Calculated outward shift of the neighbours and defect formation energy of point defects in crystals that contain selenium

All entries in the table come from PET-OMat-S+D3(BJ) calculations in UPET and give the outward shift of the neighbours and defect formation energy of 7 point defects in crystals that contain selenium.

| crystal | crystal structure | defect | mean outward shift of neighbours (Å) | defect formation energy (eV) |
|---|---|---|---|---|
| TiSnSeS3 | P3m1 | S vacancy (site 2 of 3), +1.6% biaxial strain in the (0001) plane, cell of 23 atoms | 0.330 | 2.8 |
| Mo2TeSeS2 | P3m1 | Se-on-Mo antisite (next to 3 S and 3 Te), cell of 24 atoms | 0.138 | 4.2 |
| MgCdSe2 | P3m1 | Se-on-Mg antisite, cell of 36 atoms | 0.106 | 4.1 |
| ZrSnSe4 | P-3m1 | Se vacancy (site 1 of 4), cell of 35 atoms | 0.065 | 1.4 |
| Sn2SeS3 | P3m1 | Sn vacancy (next to 6 S), −1% biaxial strain in the (0001) plane, cell of 23 atoms | 0.013 | 3.5 |
| ZrHfSe2S2 | P-3m1 | S-on-Se antisite, cell of 24 atoms | -0.027 | -0.6 |
| GaCuHg2Se4 | I-42m | Cu vacancy, cell of 31 atoms | -0.133 | 0.3 |

- Across the table, a higher defect formation energy and a larger outward shift of the neighbours generally occur together.
- The trend does not hold for the Se-on-Mg antisite in MgCdSe2 and the S vacancy in TiSnSeS3, among others: the Se-on-Mg antisite in MgCdSe2 has the higher defect formation energy of the two (4.1 eV against 2.8 eV) but a smaller outward shift of the neighbours (0.106 Å against 0.330 Å).
- The highest defect formation energy in the table belongs to the Se-on-Mo antisite in Mo2TeSeS2 (4.2 eV), the lowest defect formation energy to the S-on-Se antisite in ZrHfSe2S2 (-0.6 eV).

Each defect is neutral, and its energy assumes that atoms are exchanged with the pure elements.